# Table of formation energies for crystals that contain tin

For this report I calculated the formation energies of 7 crystals that contain tin with PBE+D3(BJ), using GPAW, and the results are collected in the table. The column with the mean atomic mass only depends on the formula, so it is not a calculated result.

```json
[
  {"crystal": "MgSn2O3", "structure": "Cmc2_1", "mean atomic mass (u)": 52, "formation energy (eV/atom)": -1.6469},
  {"crystal": "Sn3PbO4", "structure": "I4mm", "mean atomic mass (u)": 78, "formation energy (eV/atom)": -1.3029},
  {"crystal": "HfSnP2Cl2", "structure": "Pm", "mean atomic mass (u)": 72, "formation energy (eV/atom)": -0.7652},
  {"crystal": "SnAsF", "structure": "P3m1", "mean atomic mass (u)": 71, "formation energy (eV/atom)": -0.6702},
  {"crystal": "SnSe2", "structure": "P6_3mc", "mean atomic mass (u)": 92, "formation energy (eV/atom)": -0.3734},
  {"crystal": "Pt3SnSe8", "structure": "C2/m", "mean atomic mass (u)": 111, "formation energy (eV/atom)": -0.3731},
  {"crystal": "GeSnBi4Se8", "structure": "Cm", "mean atomic mass (u)": 119, "formation energy (eV/atom)": -0.3674}
]
```

- There is a rough trend in the table. The crystals with a higher mean atomic mass usually also have a higher formation energy.
- For Sn3PbO4 and SnAsF, the relation is reversed. The mean atomic mass of Sn3PbO4 is higher (78 u against 71 u), but its formation energy is lower (-1.3029 eV/atom against -0.6702 eV/atom).
- I split the table into the 3 crystals that contain selenium and the rest. The first group has a mean formation energy of -0.3713 eV/atom, the second one of -1.0963 eV/atom.